## Crystals of four elements: calculated minimum direct gaps

For 20 crystals of four elements we collect here the minimum direct gaps, obtained from calculations with PBEsol in FLEUR MaX-R8.1. The geometries used here come from an earlier relaxation with PBE. Only the mean atomic mass is not a calculated quantity here. It is determined by the chemical formula.

| crystal | structure | mean atomic mass (u) | minimum direct gap (eV) |
|---|---|---|---|
| Li6AgBiO6 | R-3m | 32.5 | 0.6 |
| KLaTi2O6 | Fm-3m | 37.0 | 1.7 |
| Na2LiBr2Cl | P3m1 | 41.4 | 4.1 |
| BaSrTi2O6 | P4/mmm | 41.7 | 1.9 |
| Sr2TiSnO6 | C2/m | 43.8 | 2.8 |
| Sr2TiSnO6 | Fm-3m | 43.8 | 3.1 |
| YAl2BiO6 | R32 | 44.8 | 2.6 |
| HfSiSn2O8 | C2/m | 47.7 | 2.0 |
| Cd2GeSnO6 | R3 | 51.2 | 0.5 |
| Ba3Ti2SnO9 | P4/mmm | 51.4 | 1.9 |
| Sr2HfSnO6 | C2/m | 56.8 | 3.8 |
| HfZnIn2O6 | R-3 | 57.0 | 2.2 |
| LuGaIn2O6 | P-6m2 | 57.0 | 1.3 |
| AlGa2As2P | Imm2 | 57.9 | 1.0 |
| Cs2NaBiF6 | Fm-3m | 61.2 | 5.1 |
| Zn3CdSe2S2 | P3m1 | 66.3 | 1.1 |
| LiHf2BiO6 | P4/mmm | 66.9 | 2.4 |
| GaInBi2O6 | P-6m2 | 69.8 | 1.8 |
| Pt2Sn2SeS7 | Cm | 77.6 | 1.0 |
| LaLu2BiO6 | P-3m1 | 79.4 | 1.8 |

Knowing the minimum direct gap of a crystal here tells us little about its mean atomic mass, since the two do not appear to be related in any clear way. In this set, no crystal exceeds Cs2NaBiF6 in minimum direct gap (5.1 eV), and none falls below Cd2GeSnO6 (0.5 eV).

It should be kept in mind that some of these crystals exist only on paper. The calculations do not show whether each of them can actually be made.